For 9 crystals that contain selenium, the band gaps were obtained from PBE+D3 calculations carried out with SIESTA, and the results are collected in the following table. The crystal structures used in these calculations had previously been relaxed with PBE+D3(BJ). Mean atomic masses are fixed by the chemical formula and therefore require no calculation.

| crystal | structure | band gap (eV) | mean atomic mass (u) |
|---|---|---|---|
| K4PbSeC | R3m | 0.99 | 64.9 |
| GaSe | P6_3mc | 0.87 | 74.3 |
| Ga2TeSe | R3m | 0.36 | 86.5 |
| Te7Se5 | P1 | 0.00 | 107.3 |
| Bi2Sb2TeSe4S | Pm | 0.31 | 113.7 |
| BiSb3Te3Se3 | Pm | 0.23 | 119.4 |
| Bi2Se3 | R-3m | 0.20 | 131.0 |
| BiSbTe2Se | Pm | 0.15 | 133.0 |
| Bi6TeSe5 | P3m1 | 0.00 | 148.0 |

As a rule, those crystals whose band gap is larger have a mean atomic mass that is lower. Not every crystal fits. Bi2Se3 has a larger band gap than Te7Se5 (0.20 eV against 0.00 eV), but a higher mean atomic mass (131.0 u against 107.3 u). Splitting the table into the 6 crystals that contain tellurium and the remainder gives mean band gaps of 0.17 eV and 0.69 eV, respectively.